For each of 9 crystals of space group Pmmm that contain silicon, the table gives the lattice parameter b and Fermi velocity as calculated with PBEsol in the unnamed plane-wave code.

| crystal | b (Å) | mean Fermi velocity (×10⁵ m/s) |
|---|---|---|
| Ta2SiGe | 3.83 | 7.362 |
| TiIrSi2 | 3.86 | 4.314 |
| TaCoSi2 | 3.76 | 3.059 |
| TiTaSi2 | 3.75 | 5.010 |
| ZrTiSi2 | 3.86 | 4.666 |
| TiPtSi2 | 3.81 | 4.599 |
| Ti2CdSi | 3.81 | 2.420 |
| HfTiSi2 | 3.84 | 4.587 |
| TiPdSi2 | 3.90 | 4.530 |

Within this set, the lattice parameter b gives no useful indication of the Fermi velocity. The Fermi velocity ranges from 2.420 ×10⁵ m/s for Ti2CdSi to 7.362 ×10⁵ m/s for Ta2SiGe.